## Table of minimum direct gaps for crystals that contain arsenic

The table lists the minimum direct gaps of 9 crystals that contain arsenic, calculated with GLLB-SC in GPAW. The geometries come from an earlier relaxation with rev-vdW-DF2. Unlike the other columns, the mean atomic mass is fixed by the formula alone.

| crystal | mean atomic mass (u) | minimum direct gap (eV) |
|---|---|---|
| B2AsN (P-6m2) | 27.64 | 0.694 |
| AsF5 (I4/m) | 28.32 | 6.647 |
| Ga2B2AsN3 (Pmm2) | 34.75 | 2.348 |
| BAs (zinc blende) | 42.87 | 3.846 |
| Ge2SbAsS5 (P3m1) | 55.80 | 0.838 |
| Ge3SnAsS2Cl (Pm) | 63.89 | 1.119 |
| Ge2SbAsSe5 (P3m1) | 81.87 | 0.418 |
| Ge2As2Te5 (P-3m1) | 103.68 | 0.630 |
| Ge2SbAsTe5 (P3m1) | 108.88 | 0.410 |

Where the mean atomic mass is higher, the minimum direct gap is mostly smaller. A counterexample is BAs, whose mean atomic mass of 42.87 u is higher than the 27.64 u of B2AsN, while its minimum direct gap, 3.846 eV, is larger than the 0.694 eV found for B2AsN. A mean minimum direct gap of 0.683 eV holds for the 5 crystals that contain germanium, and one of 3.384 eV for the others.

Whether every one of these crystals can be made is not settled by such calculations. Some exist only on paper.